Effective electron masses for a set of crystals of three elements

Here are calculated values for 14 crystals of three elements, covering effective electron masses, obtained with r2SCAN+D4 using VASP. These calculations start from structures that had already been relaxed with r2SCAN+D3(BJ). The mean atomic mass does not depend on the calculations at all, as it is fixed by the formula.

| crystal | structure | electron mass (mₑ) | mean atomic mass (u) |
|---|---|---|---|
| AlB7As8 | Pmm2 | 0.329 | 43.88 |
| BiSBr | Pnma | 0.429 | 106.98 |
| Bi4Te3S3 | R3m | 0.241 | 131.49 |
| Bi5SbS9 | Cm | 0.229 | 97.01 |
| Bi5SbTe9 | Cm | 0.125 | 154.34 |
| Al4Se3S | P3m1 | 0.493 | 47.11 |
| BiTeBr | Pnma | 0.272 | 138.83 |
| BiSeBr | Pnma | 0.332 | 122.62 |
| BiSbTe3 | P2/m | 0.120 | 142.71 |
| Cd3Br4Cl2 | P-1 | 0.317 | 80.86 |
| InSbS | C2/m | 0.198 | 89.55 |
| Bi3SbTe6 | Cm | 0.123 | 151.43 |
| AlB7P8 | Pmm2 | 0.329 | 21.90 |
| In4SeS3 | P1 | 0.304 | 79.30 |

Of all the entries, Al4Se3S shows the largest effective electron mass (0.493 mₑ) and BiSbTe3 the smallest (0.120 mₑ). As a rough rule in this table, the effective electron mass is smaller for crystals whose mean atomic mass is higher, although not every pair follows it.

One pair that goes against the trend is BiSBr and In4SeS3. The mean atomic mass is 106.98 u for BiSBr and 79.30 u for In4SeS3, while the effective electron mass is 0.429 mₑ and 0.304 mₑ, so the effective electron mass of BiSBr is larger despite its higher mean atomic mass. The 5 crystals that contain antimony have a mean effective electron mass of 0.159 mₑ, against 0.338 mₑ for the rest. In the sequence BiSBr 0.429 mₑ, BiSeBr 0.332 mₑ, BiTeBr 0.272 mₑ, each step down the group gives a smaller value of the effective electron mass.